## Maximum zone-centre phonon frequency without LO shift, volume per atom and minimum optical phonon frequency of crystals that contain phosphorus: calculated values

For each of 13 crystals that contain phosphorus, the table gives the maximum zone-centre phonon frequency without LO shift, volume per atom and minimum optical phonon frequency as calculated with AM05 in VASP.

```
crystal     structure  max. phonon at Γ, no LO shift (cm⁻¹)  volume per atom (Å³)  min. optical phonon at Γ (cm⁻¹)
B3PN2           I-4m2                               1038.16                   7.6                              348
B6P              R-3m                               1059.51                   8.7                              324
BPO4              I-4                               1109.05                  10.9                              217
Al2PN            P3m1                                642.30                  14.9                              144
Al4SbP3         P-43m                                402.58                  22.5                               98
HfPN3            Amm2                               1101.46                  14.2                               83
Al2SbP            R3m                                412.46                  24.7                               72
Ga3CuP2S2       P-4m2                                381.70                  19.3                               70
Ga3CuP2Se2      P-4m2                                362.39                  20.9                               56
InP          wurtzite                                324.45                  25.5                               54
Ga3CuP2Te2      P-4m2                                338.51                  23.4                               51
In4Sb3P         P-43m                                270.11                  32.4                               45
In3Sb2P          Imm2                                297.33                  31.5                               38
```

Where the minimum optical phonon frequency is higher, the volume per atom is mostly smaller. Against this trend, Al4SbP3 has a volume per atom of 22.5 Å³, which is larger than the 19.3 Å³ of Ga3CuP2S2, although its minimum optical phonon frequency of 98 cm⁻¹ is higher than the 70 cm⁻¹ of Ga3CuP2S2. I split the table into the 3 crystals that contain boron and the others. The mean volume per atom is 9.1 Å³ in the first group and 22.9 Å³ in the second.

The calculations here do not establish that each crystal can be made. A few of them exist only on paper.